# Data set: crystals that contain copper and their formation energy, volume per atom and density

Below are 12 crystals that contain copper. Their formation energy, volume per atom and density were computed at the HSE06 level with the unnamed code. The calculations do not produce the mean atomic mass. That value is fixed by the composition of each crystal.

```
crystal       structure  formation energy (eV/atom)  mean atomic mass (u)  volume per atom (Å³)  density (g/cm³)
ZnCu2GeTe4          I-4                       -0.31                    97                27.528            5.847
Cu2GeTe3             Cm                       -0.12                    97                27.179            5.932
CaCu2SnSe3S          Cm                       -0.80                    69                25.168            4.576
CaCu2Sn2           C2/m                       -0.34                    81                21.505            6.248
Ga4Cu2P2Se3S         C2                       -0.60                    61                21.000            4.856
SrCuGe3            I4mm                       -0.31                    74                20.173            6.076
ZnCu2SiSe2S2         C2                       -0.62                    55                19.814            4.637
BaSrCuO3           Pmmm                       -1.98                    56                15.820            5.887
NiCuPd4Sn2         Pmmm                       -0.49                    98                15.129           10.775
InNiCuPd           Pmmm                       -0.30                    86                14.278            9.986
Nb2Cu3O8            P-1                       -1.81                    39                11.626            5.542
Al2GaInCu4O8       C2/m                       -1.71                    39                11.144            5.781
```

The highest density in the table belongs to NiCuPd4Sn2, at 10.775 g/cm³. The lowest belongs to CaCu2SnSe3S, at 4.576 g/cm³. The density and the mean atomic mass go roughly hand in hand here. A higher density generally comes with a higher mean atomic mass. An example against the trend is Al2GaInCu4O8 compared with CaCu2SnSe3S. With 5.781 g/cm³ against 4.576 g/cm³, Al2GaInCu4O8 has the higher density. Its mean atomic mass, however, is lower: 39 u against 69 u. Why is CaCu2SnSe3S less dense than Al2GaInCu4O8? It is not because its atoms are lighter, since they are heavier. Its atoms simply occupy more space: 25.168 Å³ for CaCu2SnSe3S against 11.144 Å³ for Al2GaInCu4O8. That difference in volume accounts for the lower density. We find the same kind of exception for SrCuGe3 and ZnCu2GeTe4. Here SrCuGe3 has the higher density, 6.076 g/cm³ compared with 5.847 g/cm³. Its mean atomic mass should then follow the tendency. Instead, the mean atomic mass of SrCuGe3 is lower, at 74 u compared with 97 u for ZnCu2GeTe4. Here ZnCu2GeTe4 has heavier atoms than SrCuGe3. One might therefore expect ZnCu2GeTe4 to be denser. But its atoms occupy 27.528 Å³ each, against 20.173 Å³ for SrCuGe3. The extra volume more than offsets the extra mass. For ZnCu2GeTe4 and Al2GaInCu4O8, the density is almost the same, at 5.847 g/cm³ and 5.781 g/cm³. The mean atomic mass is clearly different. It is 97 u for ZnCu2GeTe4 and 39 u for Al2GaInCu4O8.